# Crystals of two elements compared by density of states near the Fermi level and Fermi velocity

The table lists the density of states near the Fermi level and Fermi velocity of 16 crystals of two elements, calculated with revPBE in ABINIT 10.8.3. All crystal structures used here come from an earlier relaxation with PBE. The mean atomic mass column is taken from the formulas rather than computed.

| crystal | structure | DOS within 0.2 eV of the Fermi level (states/eV per atom) | mean Fermi velocity (×10⁵ m/s) | mean atomic mass (u) |
|---|---|---|---|---|
| ZnPt | P4/mmm | 0.2 | 11.097 | 130.2 |
| TiRu | CsCl type | 0.3 | 6.589 | 74.5 |
| LiAg | CsCl type | 0.3 | 10.195 | 57.4 |
| BAs | NiAs type | 0.3 | 11.180 | 42.9 |
| Au3Pd | Cu3Au type | 0.3 | 8.226 | 174.3 |
| CaSi | NiAs type | 0.4 | 9.249 | 34.1 |
| Cu3Pd | Cu3Au type | 0.4 | 6.252 | 74.3 |
| HfMn | WC type | 0.9 | 2.834 | 116.7 |
| HfGa | WC type | 1.1 | 3.802 | 124.1 |
| HfAl | WC type | 1.1 | 3.659 | 102.7 |
| TiW | P4/mmm | 1.1 | 4.068 | 115.9 |
| LuHf | WC type | 1.2 | 2.821 | 176.7 |
| TiNi | CsCl type | 1.4 | 3.323 | 53.3 |
| TiCo | CsCl type | 1.5 | 2.987 | 53.4 |
| CaSi | rock salt | 2.0 | 2.987 | 34.1 |
| CaSi | zinc blende | 3.3 | 1.216 | 34.1 |

The highest density of states near the Fermi level in the table belongs to CaSi (zinc blende) (3.3 states/eV per atom), the lowest to ZnPt (0.2 states/eV per atom). Crystals with a higher density of states near the Fermi level tend to have a lower Fermi velocity. TiNi runs against this trend: its density of states near the Fermi level is higher than that of HfMn (1.4 states/eV per atom against 0.9 states/eV per atom), yet its Fermi velocity, at 3.323 ×10⁵ m/s, is higher than the 2.834 ×10⁵ m/s of HfMn.